Point defects in crystals that contain aluminium: distance to the site's neighbours and change in volume per atom

For 8 point defects in crystals that contain aluminium, distance to the site's neighbours and change in volume per atom were calculated with PET-OMat-S using UPET. The results are tabulated below.

| crystal | crystal structure | defect | mean distance to neighbours (Å) | change in volume (%) |
|---|---|---|---|---|
| ScTa2AlO8 | Imm2 | Nb-doped, cell of 36 atoms | 2.03 | 0.19 |
| BaTiAl2O6 | R-3 | Ni-doped, cell of 40 atoms | 2.08 | 0.34 |
| ZnAl2O4 | spinel | Se-doped, cell of 28 atoms | 2.17 | 3.75 |
| YScAl2N4 | C2 | Zr-doped, cell of 32 atoms | 2.22 | 0.65 |
| Cr3AlFe3As | P-6m2 | 16.7% Mn | 2.61 | 1.12 |
| AlGa2Sb3 | P3m1 | 25% Zn | 2.68 | -0.65 |
| Al2NiAgRu | I4mm | In-doped, cell of 25 atoms | 2.92 | 1.26 |
| BaCaAl8 | Cmmm | Cs-doped, cell of 40 atoms | 3.54 | 0.61 |

The distance to the site's neighbours varies without clear regard to the change in volume per atom.